# Crystals of space group R32 compared by density, mean nearest-neighbour distance and formation energy

The 16 crystals of space group R32 in this table are compared by density, mean nearest-neighbour distance and formation energy. The calculations used PBEsol and were run in VASP 6.6.1. No calculation is involved in the mean atomic mass, which follows from the composition given by the formula.

| crystal | mean atomic mass (u) | density (g/cm³) | mean nearest-neighbour distance (Å) | formation energy (eV/atom) |
|---|---|---|---|---|
| Hf2TiN3 | 74 | 11.233 | 2.2053 | −1.58 |
| VAlS3 | 35 | 3.437 | 2.3787 | −0.98 |
| Mg3Zn3SeO5 | 36 | 4.537 | 2.0035 | −1.73 |
| HfNb5N6 | 61 | 9.527 | 2.1889 | −1.46 |
| Zr3Ti2Al | 66 | 5.640 | 2.9810 | −0.07 |
| ScFeO3 | 30 | 4.622 | 1.9790 | −2.35 |
| Y2Mg | 67 | 3.966 | 3.3701 | 0.04 |
| CoOs5 | 168 | 20.954 | 2.6342 | 0.05 |
| LaTi2BiO6 | 54 | 7.472 | 2.0800 | −2.76 |
| AlGa3O6 | 33 | 5.838 | 1.9147 | −2.25 |
| TiAlO3 | 25 | 4.330 | 1.9290 | −2.99 |
| Mg5Pb | 55 | 3.902 | 3.1855 | −0.03 |
| Lu2Mg | 125 | 7.901 | 3.3096 | 0.07 |
| LaFe2BiO6 | 56 | 8.239 | 2.0313 | −1.88 |
| Pb5P | 178 | 10.775 | 3.3529 | 0.17 |
| BaSr2Pt3Sb3 | 140 | 8.591 | 2.8916 | −0.92 |

- In most of the table, where the density is higher, the mean atomic mass is higher as well.
- LaTi2BiO6 and Y2Mg run against this tendency. Although the density of LaTi2BiO6 is higher, 7.472 g/cm³ as against 3.966 g/cm³, its mean atomic mass (54 u) is lower than that of Y2Mg (67 u).
- Compared with LaTi2BiO6, Y2Mg has heavier atoms and nevertheless a lower density. This is explained by the volume per atom, which is 28.21 Å³ for Y2Mg and 11.99 Å³ for LaTi2BiO6. In the ratio of mass to volume, the volume difference dominates.
- The density is highest for CoOs5 (20.954 g/cm³) and lowest for VAlS3 (3.437 g/cm³).